# Calculated volume per atom and density across crystals of space group R-3m

Calculations with r2SCAN in VASP 6.6.1 supplied the volume per atom and density shown here for 11 crystals of space group R-3m. Unlike the other columns, the mean atomic mass comes directly from the formula, not from calculation.

| crystal | mean atomic mass (u) | volume per atom (Å³) | density (g/cm³) |
|---|---|---|---|
| ZrHf6C7 | 89.02 | 12.53 | 11.80 |
| Hf3NbN4 | 85.55 | 11.38 | 12.48 |
| ZrHf3C4 | 84.34 | 12.60 | 11.12 |
| CuBiS2 | 84.16 | 19.84 | 7.05 |
| Zn2SbBr | 83.11 | 23.57 | 5.86 |
| AlSb | 74.37 | 22.58 | 5.47 |
| CaCu4As2 | 63.44 | 15.90 | 6.63 |
| K3Cu3As2 | 57.22 | 24.45 | 3.89 |
| GaP | 50.35 | 20.32 | 4.11 |
| ScAlCO | 24.99 | 11.65 | 3.56 |
| BP | 20.89 | 11.68 | 2.97 |

In general, a higher density goes with a higher mean atomic mass in this table. Consider Hf3NbN4 and ZrHf6C7. Although the density of Hf3NbN4 is higher (12.48 g/cm³ against 11.80 g/cm³), its mean atomic mass is lower: 85.55 u against 89.02 u. Despite heavier atoms, ZrHf6C7 is less dense than Hf3NbN4. Its volume per atom is 12.53 Å³, against 11.38 Å³. Since density is mean atomic mass divided by volume per atom, this accounts for the difference. Splitting the table, the 3 crystals that contain hafnium average 11.80 g/cm³ in density, while the others average 4.94 g/cm³. Among all entries, Hf3NbN4 shows the highest density (12.48 g/cm³) and BP the lowest (2.97 g/cm³).